### Calculated density of states near the Fermi level and formation energy for a set of crystals of two elements

Below are 11 crystals of two elements with their density of states near the Fermi level and formation energy. The values were calculated with vdW-DF, using SIESTA 5.4.2.

<table>
<tr><th>crystal</th><th>structure</th><th>DOS within 0.2 eV of the Fermi level (states/eV per atom)</th><th>formation energy (eV/atom)</th></tr>
<tr><td>ScTa5</td><td>P-62m</td><td>1.30</td><td>0.2754</td></tr>
<tr><td>FeSe</td><td>rock salt</td><td>2.49</td><td>0.1759</td></tr>
<tr><td>ScHf5</td><td>P-62m</td><td>0.69</td><td>-0.0176</td></tr>
<tr><td>MnZn3</td><td>P6_3/mmc</td><td>0.45</td><td>-0.0490</td></tr>
<tr><td>SrMg3</td><td>Fm-3m</td><td>0.68</td><td>-0.0619</td></tr>
<tr><td>CaMg3</td><td>Fm-3m</td><td>0.59</td><td>-0.0759</td></tr>
<tr><td>YMg3</td><td>Fm-3m</td><td>0.47</td><td>-0.0851</td></tr>
<tr><td>AlCu</td><td>R-3m</td><td>0.33</td><td>-0.0955</td></tr>
<tr><td>ZrSi2</td><td>Cmcm</td><td>0.29</td><td>-0.5074</td></tr>
<tr><td>LaAu</td><td>Cmcm</td><td>0.82</td><td>-0.8628</td></tr>
<tr><td>TaN</td><td>NiAs type</td><td>0.17</td><td>-1.2303</td></tr>
</table>

As a tendency, a higher density of states near the Fermi level goes with a higher formation energy. LaAu and MnZn3 go against this. The density of states near the Fermi level of LaAu is higher (0.82 states/eV per atom against 0.45 states/eV per atom), but its formation energy is lower (-0.8628 eV/atom against -0.0490 eV/atom).